Below, 9 crystals that contain bismuth are listed together with their volume per atom, effective electron mass and effective hole mass. All values were obtained from calculations with r2SCAN in VASP.

```
crystal                volume per atom (Å³)  electron mass (mₑ)  hole mass (mₑ)
NbRuBi (half-Heusler)                  20.6                0.32            0.64
Tl2SnBiAsS6 (P3)                       27.2                0.41            1.10
LiBiO2 (R-3m)                          13.4                0.41            1.20
NbPb2BiO6 (I4/m)                       15.0                0.41            0.43
ScAl2BiO6 (P-3m1)                      11.5                0.46            1.33
ScAu2BiO4 (P-3m1)                      16.0                0.52            1.42
GaBiSO6 (P312)                         11.3                0.70            0.61
BiBr3 (P6_3/m)                         36.6                0.94            0.84
Sr2RuBiO6 (Fm-3m)                      14.7                1.74            0.20
```

Within this set, the volume per atom gives no clear indication of the effective electron mass. Values of volume per atom extend from 11.3 Å³, calculated for GaBiSO6, up to 36.6 Å³, calculated for BiBr3.